Table of longitudinal speed of sound, Young's modulus, Debye temperature and density for crystals of space group C2/m that contain fluorine

Below are the longitudinal speed of sound, Young's modulus, Debye temperature and density of 9 crystals of space group C2/m that contain fluorine. All values come from calculations with PET-MAD-S 1.6 in UPET.

| crystal | longitudinal speed of sound (km/s) | Young's modulus (GPa) | elastic Debye temperature (K) | density (g/cm³) |
|---|---|---|---|---|
| ZrIn2F6 | 2.327 | 17.58 | 159.19 | 4.1 |
| Cs4RbF5 | 2.972 | 30.01 | 179.27 | 4.5 |
| Cs2LiGaH4F2 | 3.107 | 30.18 | 229.19 | 3.8 |
| Ba4P2ClF | 3.410 | 38.84 | 197.07 | 4.2 |
| Na3ClF2 | 4.838 | 43.80 | 342.62 | 2.6 |
| La2SeNF | 4.143 | 74.19 | 261.64 | 5.8 |
| Sr3CdF8 | 4.997 | 76.26 | 328.86 | 4.8 |
| Sr3PbF8 | 4.765 | 86.45 | 329.22 | 5.2 |
| Zn3CdF8 | 5.150 | 87.12 | 362.50 | 5.2 |

On the whole, the Young's modulus and the longitudinal speed of sound rise together: where the Young's modulus is higher, the longitudinal speed of sound is mostly higher too. Not every pair follows the tendency. La2SeNF has the higher Young's modulus (74.19 GPa, compared with 43.80 GPa for Na3ClF2), yet its longitudinal speed of sound is lower (4.143 km/s, compared with 4.838 km/s). With 87.12 GPa, the Young's modulus of Zn3CdF8 is the highest in the table. The Young's modulus of ZrIn2F6, 17.58 GPa, is the lowest. Whether every crystal here can be made is not something these calculations answer, and some exist only on paper.